## Computed mean nearest-neighbour distance and density for a set of crystals of three elements

The following table collects mean nearest-neighbour distance and density for 16 crystals of three elements. These are calculated values, obtained with GFN1-xTB using tblite. Unlike the other columns, the mean atomic mass does not come from the calculations but from the formula of each crystal.

```
crystal   structure  mean atomic mass (u)  mean nearest-neighbour distance (Å)  density (g/cm³)
GaB4N5          R3m                 18.30                               1.5844              4.4
ZrSi2N4      spinel                 29.06                               1.9686              4.7
Ti2CN          Pmmn                 30.44                               2.0989              5.3
Ti3CN2         C2/c                 30.60                               2.0948              5.4
Al5GaP6       P-4m2                 32.54                               2.4057              2.5
Al3AsP2      C222_1                 36.30                               2.3912              2.8
Ti3MoN4        Pmmm                 36.95                               2.0482              6.7
Al2AsP         Pmm2                 39.96                               2.3940              3.1
Al4As3N       I-42m                 43.34                               2.1526              3.9
Si5Ge2Sn        R3m                 50.55                               2.4385              3.6
Be2TeSe       P-4m2                 56.15                               2.2960              4.8
Si3Ge4Sn         Cm                 61.69                               2.4655              4.2
Be6Te5Se         Cm                 64.25                               2.3384              5.2
Ga2In5P7        R3m                 66.45                               2.5163              4.4
Ag2BrCl        R-3m                 82.77                               2.8285              5.9
Ag2ICl         P4mm                 94.52                               2.7798              6.1
```

Crystals with a higher mean atomic mass tend to have a larger mean nearest-neighbour distance as well. Al4As3N and Al5GaP6 are one example that goes against this tendency. Al4As3N has the higher mean atomic mass (43.34 u against 32.54 u), but its mean nearest-neighbour distance is smaller: 2.1526 Å against 2.4057 Å. Of all the crystals listed, Ag2BrCl has the largest mean nearest-neighbour distance, at 2.8285 Å. The smallest mean nearest-neighbour distance belongs to GaB4N5, at 1.5844 Å.